### Oxygen vacancies: defect formation energy and maximum shift of a host atom

The table lists the defect formation energy and maximum shift of a host atom of 9 oxygen vacancies. All values were calculated with MACE-MPA-0 in MACE 0.3.16.

```
crystal	crystal structure	defect	defect formation energy (eV)	max. shift of a host atom (Å)
PbSb2S3O3	Cm	O vacancy (site 1 of 2), cell of 26 atoms	2.43	0.70
SiSn3O8	R-3	O vacancy (next to 3 Sn), cell of 23 atoms	3.24	0.36
Hf4Si2GeSnO16	P-4m2	O vacancy (site 2 of 4), cell of 23 atoms	3.67	0.52
NaInSO	Pmm2	O vacancy, cell of 31 atoms	3.68	0.23
GeSnO4	Pmn2_1	O vacancy (next to 2 Ge and 1 Sn), cell of 23 atoms	4.29	0.21
Nb2O5	–	O vacancy (site 1 of 5), sheet, cell of 27 atoms	5.54	0.22
ZrO2	P4_2/mnm	O vacancy, cell of 23 atoms	6.02	0.15
La2SO2	C2/m	O vacancy, +1.2% biaxial strain in the (10-10) plane, cell of 29 atoms	6.28	0.21
Ca4Al6O13	I-43m	O vacancy (4-fold site), cell of 45 atoms	6.73	0.27
```

Of all crystals listed, the O vacancy in PbSb2S3O3 has the largest maximum shift of a host atom (0.70 Å). The O vacancy in ZrO2 has the smallest maximum shift of a host atom (0.15 Å). Crystals with a larger maximum shift of a host atom tend to have a lower defect formation energy. The trend is not strict. The O vacancy in Ca4Al6O13 and the O vacancy in GeSnO4 run against this trend. The O vacancy in Ca4Al6O13 has the larger maximum shift of a host atom (0.27 Å against 0.21 Å). Yet its defect formation energy is higher, at 6.73 eV against 4.29 eV.